**Calculated minimum direct gaps for crystals that contain oxygen**

Listed here are 12 crystals that contain oxygen with their minimum direct gaps. These are calculated values, obtained with PBE in ABINIT 10.8.3, not measurements. All structures were first relaxed with PBEsol. Only then were the listed properties calculated, with a different method. Unlike the other columns, the mean atomic mass was not calculated but simply taken from the formula.

```
crystal    structure  mean atomic mass (u)  minimum direct gap (eV)
Cu2O           Pn-3m                 47.70                      0.6
WSnO5             Pm                 54.65                      0.9
NaLiBi2O6         R3                 54.39                      1.4
CsAgO           Cmcm                 85.59                      1.5
Na2TiMoO6         R3                 28.58                      2.0
Zr3N2O3         Cmcm                 43.71                      3.0
RbAlO2         Fd-3m                 36.11                      3.5
HfO2          Pca2_1                 70.16                      4.7
LiClO3          Pnma                 18.08                      4.9
Si2N2O        Cmc2_1                 20.04                      5.1
SiO2          C222_1                 20.03                      5.7
SiO2          P3_221                 20.03                      6.1
```

Broadly, the minimum direct gap moves against the mean atomic mass: a higher mean atomic mass mostly goes with a smaller minimum direct gap. CsAgO and Cu2O show an exception. The mean atomic mass is higher for CsAgO (85.59 u, against 47.70 u for Cu2O), yet the minimum direct gap of CsAgO is larger: 1.5 eV against 0.6 eV. Of the crystals listed, 3 contain silicon. Their mean minimum direct gap is 5.6 eV, while that of the others is 2.5 eV. Of the crystals listed, SiO2 (P3_221) has the largest minimum direct gap, at 6.1 eV, and Cu2O has the smallest minimum direct gap, at 0.6 eV.